Calculated density of states near the Fermi level and Fermi velocity for crystals that contain hydrogen

For 6 crystals that contain hydrogen, the density of states near the Fermi level and Fermi velocity were calculated with r2SCAN using Quantum ESPRESSO, and the results are collected in the table. Structural relaxation had been carried out earlier with PBEsol, and the relaxed structures were used as given. The mean atomic mass was derived from the formula of each crystal rather than calculated.

```
crystal,DOS within 0.2 eV of the Fermi level (states/eV per atom),mean atomic mass (u),mean Fermi velocity (×10⁵ m/s)
TaVH (Cm),0.594,78,4.62
ZrMoH (Amm2),0.576,63,5.29
MnMoH (P3m1),0.692,51,2.92
VMoH (Cm),0.351,49,5.75
TiMoH (Cm),0.683,48,3.79
ZrTiH2 (Pmmm),0.466,35,3.30
```

- Of the crystals in the table, VMoH had the highest Fermi velocity, at 5.75 ×10⁵ m/s, and MnMoH the lowest Fermi velocity, at 2.92 ×10⁵ m/s.
- The density of states near the Fermi level and the Fermi velocity mostly ran in opposite directions: crystals with a higher density of states near the Fermi level generally showed a lower Fermi velocity.
- Against this tendency, TaVH had a higher density of states near the Fermi level than ZrTiH2 (0.594 states/eV per atom against 0.466 states/eV per atom) but a Fermi velocity that was higher (4.62 ×10⁵ m/s against 3.30 ×10⁵ m/s).